Density, volume per atom and formation energy computed for crystals that contain indium

The density, volume per atom and formation energy of 10 crystals that contain indium are given in the table. All of them were obtained from calculations with PBEsol in VASP 6.6.1.

```
crystal	structure	density (g/cm³)	volume per atom (Å³)	formation energy (eV/atom)
In2Au3Pd2Sn3	P2/m	11.19	20.6	-0.18
Nb6InCd	Pm-3	9.02	18.0	0.08
In4Ni5Sn	Cm	8.93	16.2	-0.06
AlIn3As2N2	Pm	6.03	18.9	-0.18
AlIn7As8	Pmm2	5.39	27.5	-0.22
Al2GaIn3Sb6	P3m1	5.21	31.8	-0.08
Al2In3Sb5	I-4m2	5.16	32.4	-0.07
AlIn3As3P	R3m	4.98	26.1	-0.25
InF3	ReO3 type	4.00	17.8	-2.49
Al3Ga2InP5N	Cm	3.64	19.2	-0.43
```

The formation energy is highest for Nb6InCd (0.08 eV/atom) and lowest for InF3 (-2.49 eV/atom). The formation energy and the density mostly move together in this table, with a higher formation energy usually meaning a higher density. Compare Al2In3Sb5 with In2Au3Pd2Sn3: the formation energy is -0.07 eV/atom for Al2In3Sb5 and -0.18 eV/atom for In2Au3Pd2Sn3, so Al2In3Sb5 has the higher formation energy. Even so, its density of 5.16 g/cm³ is lower than the 11.19 g/cm³ of In2Au3Pd2Sn3.